# Computed effective electron mass and lattice parameter a of crystals of space group P-3m1 that contain antimony

The table below collects the effective electron mass and lattice parameter a of 6 crystals of space group P-3m1 that contain antimony, all of which were calculated at the PBEsol level with Quantum ESPRESSO.

<table>
<tr><th>crystal</th><th>electron mass (mₑ)</th><th>a (Å)</th></tr>
<tr><td>SrCa2Sb2</td><td>0.536</td><td>5.0987</td></tr>
<tr><td>BaCa2Sb2</td><td>0.497</td><td>5.1382</td></tr>
<tr><td>BaMg2Sb2</td><td>0.317</td><td>4.7587</td></tr>
<tr><td>CaMg2Sb2</td><td>0.295</td><td>4.6368</td></tr>
<tr><td>SrMg2Sb2</td><td>0.294</td><td>4.6918</td></tr>
<tr><td>LiSbTe2</td><td>0.126</td><td>4.2668</td></tr>
</table>

The data suggest that the lattice parameter a is generally larger in crystals whose effective electron mass is larger. A counterexample is provided by SrCa2Sb2, whose effective electron mass is larger than that of BaCa2Sb2 (0.536 mₑ against 0.497 mₑ) while its lattice parameter a is smaller (5.0987 Å against 5.1382 Å).